### Computed values of product of resistivity and mean free path, c-axis Drude plasma energy and density for crystals of space group R-3m

Calculations with PBEsol in VASP 6.6.1 gave the product of resistivity and mean free path, c-axis Drude plasma energy and density of 6 crystals of space group R-3m, which are collected in this table.

| crystal | resistivity × mean free path (×10⁻¹⁶ Ω m²) | c-axis Drude plasma energy (eV) | density (g/cm³) |
|---|---|---|---|
| Al3Ni | 11.3 | 6.0 | 4.08 |
| NiCu3 | 7.4 | 6.1 | 9.37 |
| Pt | 4.3 | 6.3 | 21.49 |
| NbW4 | 8.9 | 7.3 | 17.31 |
| WMo3 | 6.6 | 8.3 | 12.67 |
| MgAg | 9.1 | 8.7 | 6.07 |

The calculated density was highest for Pt (21.49 g/cm³) and lowest for Al3Ni (4.08 g/cm³). Crystals with a larger product of resistivity and mean free path mostly had a lower density. One counterexample was NbW4, whose product of resistivity and mean free path of 8.9 ×10⁻¹⁶ Ω m² was larger than that of NiCu3, at 7.4 ×10⁻¹⁶ Ω m². Its density, 17.31 g/cm³, was nevertheless higher than the 9.37 g/cm³ found for NiCu3.